Calculations with RPBE+D3 in GPAW 26.7.0 give the mean nearest-neighbour distance, minimum direct gap and density for the 13 crystals that contain phosphorus in the table below.

| crystal | mean nearest-neighbour distance (Å) | minimum direct gap (eV) | density (g/cm³) |
|---|---|---|---|
| B4PN3 (P-6m2) | 1.58 | 0.2 | 2.2 |
| GePbP2 (P3m1) | 2.44 | 0.3 | 5.0 |
| NaSrIn3P4 (P-43m) | 2.67 | 0.4 | 3.8 |
| AlBPN (P-6m2) | 1.84 | 0.5 | 2.4 |
| GaBPN (P-6m2) | 1.88 | 0.6 | 3.4 |
| Ga4As3P (P-43m) | 2.44 | 0.7 | 4.8 |
| GaInP2 (R3m) | 2.44 | 0.7 | 4.3 |
| SnPbAsP (R3m) | 2.61 | 0.7 | 5.3 |
| Ga3As2P (Imm2) | 2.42 | 0.8 | 4.8 |
| AlGa2BP4 (Pm) | 2.19 | 0.8 | 3.4 |
| Mg2PBr (P3m1) | 2.57 | 1.9 | 2.9 |
| AlGa2P3 (Imm2) | 2.38 | 2.1 | 3.4 |
| B6P (R-3m) | 1.77 | 2.5 | 2.6 |

Crystals with a higher density mostly have a larger mean nearest-neighbour distance as well. One exception: GePbP2 has a higher density than NaSrIn3P4 (5.0 g/cm³ against 3.8 g/cm³), while its mean nearest-neighbour distance is smaller (2.44 Å against 2.67 Å). The same kind of exception appears with Ga3As2P and Mg2PBr. Here Ga3As2P is the one with the higher density, 4.8 g/cm³ as opposed to 2.9 g/cm³, yet the mean nearest-neighbour distance of Ga3As2P, 2.42 Å, is smaller than the 2.57 Å found for Mg2PBr. Of all the crystals in the table, SnPbAsP has the highest density, 5.3 g/cm³, and B4PN3 the lowest, 2.2 g/cm³.